With revPBE in Quantum ESPRESSO, the band gaps were calculated for 11 crystals that contain indium. The results are listed in the table. A separate method, r2SCAN, was used earlier to relax the structures. Unlike the other columns, the mean atomic mass is taken from the formula. No calculation is needed for it.

| crystal | mean atomic mass (u) | band gap (eV) |
|---|---|---|
| Sc3In2N5 (I4/mmm) | 43 | 0.5 |
| Y7InO12 (Pm) | 46 | 3.1 |
| YInO3 (Pm) | 50 | 2.1 |
| YScIn2N4 (Cm) | 52 | 1.2 |
| YIn3O6 (Pm) | 53 | 1.6 |
| ZnIn4CdO8 (F-43m) | 55 | 1.3 |
| In2O3 (P2_1/m) | 56 | 0.6 |
| InS (I4/mcm) | 73 | 0.3 |
| InPd2 (P6_3/mmc) | 109 | 0.0 |
| InAg (P3m1) | 111 | 0.0 |
| La2InAgSb4 (P-4m2) | 123 | 0.0 |

On the whole, the band gap is smaller in crystals whose mean atomic mass is higher. The trend is not without exceptions. One exception is YIn3O6 compared with Sc3In2N5: YIn3O6 has the higher mean atomic mass of the two (53 u against 43 u), yet its band gap is larger (1.6 eV against 0.5 eV). The crystals that contain yttrium number 4. A mean band gap of 2.0 eV is found for them, against 0.4 eV for the rest.